The table below lists the elastic constant C44 and longitudinal speed of sound of 9 crystals of three elements, calculated with CHGNet 0.3.0 in the chgnet package.

| crystal | C44 (GPa) | longitudinal speed of sound (km/s) |
|---|---|---|
| FeSbO4 (I4_1md) | 56.1 | 6.01 |
| Mg5CoO6 (P3m1) | 36.0 | 6.77 |
| CaCuO2 (P4/mmm) | 22.6 | 5.92 |
| LiTiO2 (P4/mmm) | 69.9 | 7.38 |
| SrCuO2 (P4/mmm) | 40.6 | 5.59 |
| ZnGeN2 (P3m1) | 25.0 | 5.45 |
| Mg3CuO4 (Pm-3m) | 80.7 | 7.30 |
| HfRh3B (Pm-3m) | 28.9 | 4.85 |
| Sr3BiP (Pm-3m) | 2.9 | 2.97 |

As a rule, though not in every case, the elastic constant C44 is higher where the longitudinal speed of sound is higher. The tendency does not hold for CaCuO2 and HfRh3B. The longitudinal speed of sound is 5.92 km/s for CaCuO2 and 4.85 km/s for HfRh3B, while the elastic constant C44 is 22.6 GPa and 28.9 GPa respectively, so the elastic constant C44 of CaCuO2 is lower. Of the crystals listed, LiTiO2 has the highest longitudinal speed of sound (7.38 km/s) and Sr3BiP the lowest (2.97 km/s). A near-identical longitudinal speed of sound, 6.01 km/s for FeSbO4 and 5.92 km/s for CaCuO2, does not bring a similar elastic constant C44. The values are 56.1 GPa and 22.6 GPa.